We calculated the formation energy and volume per atom of 7 crystals of space group I-42m with PBE, using VASP 6.6.1, and the results are listed below. Unlike the other columns, the mean atomic mass is taken from the formula and not from the calculations.

| crystal | mean atomic mass (u) | formation energy (eV/atom) | volume per atom (Å³) |
|---|---|---|---|
| CaTi2PbO6 | 43.90 | -2.71 | 12.0 |
| Zr2HfNbO8 | 48.49 | -3.16 | 11.4 |
| CaZr2PbO6 | 52.57 | -2.88 | 13.9 |
| ZrHf2SnO8 | 57.91 | -2.99 | 11.5 |
| CaHf2PbO6 | 70.03 | -2.97 | 13.6 |
| La7Fe4Ni12 | 82.61 | -0.22 | 17.2 |
| SmCo4Sb6 | 101.51 | -0.16 | 20.4 |

If you compare pairs of crystals, the one with the higher formation energy mostly also has the larger volume per atom. The tendency does not hold for CaTi2PbO6 and CaZr2PbO6. The formation energy of CaTi2PbO6 is -2.71 eV/atom and that of CaZr2PbO6 is -2.88 eV/atom, but the volume per atom of CaTi2PbO6 (12.0 Å³) is smaller than that of CaZr2PbO6 (13.9 Å³). The series CaTi2PbO6 -2.71 eV/atom, CaZr2PbO6 -2.88 eV/atom, CaHf2PbO6 -2.97 eV/atom shows a steady drop in formation energy as one element moves down its group.